### Lattice parameter a and density for a set of crystals of space group Pmm2 that contain sulfur

The lattice parameter a and density shown below were computed for 17 crystals of space group Pmm2 that contain sulfur using LDA in VASP. The mean atomic mass is not a result of the calculations but follows directly from the chemical formula.

| crystal | a (Å) | mean atomic mass (u) | density (g/cm³) |
|---|---|---|---|
| TaNbW2S8 | 3.21 | 74.83 | 7.0 |
| Ti2SeS | 3.24 | 51.69 | 5.7 |
| NbReWSnS8 | 3.31 | 69.85 | 6.3 |
| Be2Cd2SeS3 | 3.69 | 52.25 | 4.5 |
| NaTiSeS | 3.88 | 45.47 | 3.1 |
| KTiSeS | 3.90 | 49.50 | 2.9 |
| RbTiSeS | 3.91 | 61.09 | 3.4 |
| CsTiSeS | 3.92 | 72.95 | 3.9 |
| Zn2Cd2SeS3 | 3.93 | 66.34 | 5.0 |
| Mg2Cd2SeS3 | 4.08 | 56.07 | 3.9 |
| Cd2Hg2SeS3 | 4.15 | 100.14 | 6.6 |
| Cd4Se3S | 4.22 | 89.83 | 5.6 |
| Zn2Hg2Te2SeS | 4.25 | 112.27 | 7.0 |
| SnPbTeS | 4.26 | 121.39 | 6.9 |
| Mg2Hg2Te2SeS | 4.36 | 102.00 | 5.9 |
| Cd2Hg2Te2SeS | 4.38 | 124.03 | 7.0 |
| Cd4Te3S | 4.43 | 108.06 | 5.9 |

The largest lattice parameter a in the table belongs to Cd4Te3S (4.43 Å), and the smallest to TaNbW2S8 (3.21 Å). A larger lattice parameter a generally goes along with a higher mean atomic mass in this set. An example of an exception is provided by KTiSeS and TaNbW2S8. The lattice parameter a is larger for KTiSeS (3.90 Å) than for TaNbW2S8 (3.21 Å), but the mean atomic mass is lower for KTiSeS, at 49.50 u against 74.83 u. Consider Cd4Se3S and SnPbTeS: their lattice parameters a nearly coincide (4.22 Å and 4.26 Å), whereas the mean atomic mass is 89.83 u for the former and 121.39 u for the latter.